Films that contain sulfur: ionisation energy, band gap and electron affinity

Logged here are 9 films that contain sulfur with their ionisation energy, band gap and electron affinity, computed at the PBEsol level using PySCF 2.15.1. The crystal structures had been relaxed beforehand with r2SCAN.

| crystal | crystal structure | film | ionisation energy (eV) | band gap (eV) | electron affinity (eV) |
|---|---|---|---|---|---|
| Cd3Se2S(010) | Cmc2_1 | 3.7 Å | 5.711 | 1.90 | 3.81 |
| Li2S(110) | antifluorite | 10.1 Å | 5.613 | 3.54 | 2.08 |
| Cd2SeS(10-10) | P6_3mc | 11.0 Å | 5.609 | 0.89 | 4.72 |
| Zr2HfS6(0001) | P-3m1 | 8.7 Å | 5.583 | 0.68 | 4.90 |
| ZnPbS2(11-20) | R3m | 5.8 Å | 5.376 | 1.71 | 3.66 |
| PtS(101) | P4_2/mmc | 15.1 Å | 5.310 | 0.27 | 5.04 |
| KInS2(11-20) | R-3m | 3.9 Å | 5.224 | 2.61 | 2.61 |
| PbSnS2(010) | Amm2 | 6.1 Å | 4.789 | 0.78 | 4.01 |
| SnPb4Se3S2(11-20) | R-3m | 8.5 Å | 4.413 | 0.88 | 3.53 |

Band gap runs from 0.27 eV for PtS(101) up to 3.54 eV for Li2S(110). On the whole, crystals with a larger band gap have a smaller electron affinity. The tendency is not without exceptions.

Compare Cd3Se2S(010) and SnPb4Se3S2(11-20). Although Cd3Se2S(010) has the larger band gap (1.90 eV, with 0.88 eV for SnPb4Se3S2(11-20)), its electron affinity is larger, at 3.81 eV against 3.53 eV. With a band gap of 0.89 eV, Cd2SeS(10-10) is very near SnPb4Se3S2(11-20) at 0.88 eV. The electron affinity is another matter: 4.72 eV against 3.53 eV.